In this table you will find 19 crystals of space group I4/mmm. I computed their elastic constant C44, volume per atom and formation energy with SevenNet-0, running SevenNet 0.13.0.

| crystal | C44 (GPa) | volume per atom (Å³) | formation energy (eV/atom) |
|---|---|---|---|
| Sn4PbTe4Se | 10.1 | 32.377 | −0.37 |
| Ba3Ru2O7 | 36.5 | 14.971 | −1.94 |
| Bi2SeO2 | 11.3 | 19.082 | −1.02 |
| Co2IrSi6 | 30.5 | 13.828 | −0.47 |
| NbW2 | 36.2 | 16.808 | −0.17 |
| InCo2Ni | 41.2 | 13.254 | 0.13 |
| ThGeTe | 30.7 | 27.479 | −1.03 |
| Co3Pd2 | 108.8 | 12.819 | 0.03 |
| CoNi2Pd | 94.3 | 12.134 | 0.09 |
| Cd3Br4F2 | 2.7 | 31.412 | −1.26 |
| Nb2W2C3 | 48.8 | 12.296 | −0.28 |
| TiAl2Co | 19.7 | 13.963 | −0.37 |
| TaW2Mo2 | 16.3 | 16.581 | −0.13 |
| ZrAl8Co4 | 35.4 | 13.876 | −0.57 |
| Ba4PbO5 | 30.2 | 21.335 | −2.25 |
| Nb2Se5 | 7.4 | 40.893 | −0.38 |
| LiAgO | 13.9 | 13.904 | −1.04 |
| Ba3Y2O5F2 | 28.7 | 18.778 | −3.30 |
| Ba4CaO5 | 27.9 | 20.680 | −2.58 |

- Where the volume per atom is larger, the elastic constant C44 is mostly lower.
- Not every pair fits. For ThGeTe and LiAgO the volume per atom is 27.479 Å³ and 13.904 Å³, the elastic constant C44 30.7 GPa and 13.9 GPa, so ThGeTe has the higher elastic constant C44 in spite of its larger volume per atom.
- Of the crystals in the table, 6 contain cobalt. Their mean elastic constant C44 is 55.0 GPa, against 23.1 GPa for the remaining ones.